## Point defects in crystals that contain germanium, calculated distance to the site's neighbours and density of states near the Fermi level

For 15 point defects in crystals that contain germanium, the distance to the site's neighbours and density of states near the Fermi level were computed at the r2SCAN level in the unnamed code and are listed here.

```
crystal      crystal structure                                                             defect  mean distance to neighbours (Å)  DOS within 0.4 eV of the Fermi level (states/eV per atom)
Sc4Ge3                   I-43d                                                           16.7% Sn                             2.96                                                       0.48
GeSn                      P3m1                                                             25% Bi                             2.84                                                       0.32
TiSiGe                    Fdd2                                                             25% Zr                             2.81                                                       0.33
Hf3Ge2                  P4/mbm                                         Mo-doped, cell of 30 atoms                             2.74                                                       0.53
WSiGe                       Cm                                                             20% Sb                             2.74                                                       0.19
Hf4Co7Ge6                Im-3m                                         Ti-doped, cell of 34 atoms                             2.73                                                       0.52
Ni3PdSi2Ge2                 Pm                                                           12.5% Bi                             2.73                                                       0.31
Ni2Pt2Si3Ge               P4mm  Ga-doped, −2% biaxial strain in the (001) plane, cell of 32 atoms                             2.64                                                       0.23
Ni8Si7Ge                    Cm                                                           12.5% Ag                             2.60                                                       0.31
Zn3Ni3Ge2                 Pmm2                                                             25% Si                             2.57                                                       0.39
SiGe2Sn                 Pmn2_1                                         Ga-doped, cell of 32 atoms                             2.47                                                       0.09
Cu2GeS3                   Imm2                                         Zn-doped, cell of 30 atoms                             2.34                                                       0.12
Si3GeC2                 Cmc2_1                                          P-doped, cell of 24 atoms                             2.27                                                       0.17
Si5GeC4                   Imm2                                         Ga-doped, cell of 30 atoms                             2.02                                                       0.05
Si6GeC5                   Pmm2                                                           8.33% Ga                             1.99                                                       0.03
```

Mo-doped Hf3Ge2 came out with the highest density of states near the Fermi level, 0.53 states/eV per atom, while Si6GeC5 with 8.33% Ga had the lowest density of states near the Fermi level, 0.03 states/eV per atom. In most cases, the crystals with the higher density of states near the Fermi level also showed the larger distance to the site's neighbours. Comparing Zn3Ni3Ge2 with 25% Si with WSiGe with 20% Sb gave an exception. Zn3Ni3Ge2 with 25% Si had a higher density of states near the Fermi level, 0.39 states/eV per atom against 0.19 states/eV per atom, and still a distance to the site's neighbours that was smaller, 2.57 Å against 2.74 Å. We split the table into the 3 crystals that contain carbon and the rest. Their mean densities of states near the Fermi level were 0.08 states/eV per atom and 0.32 states/eV per atom.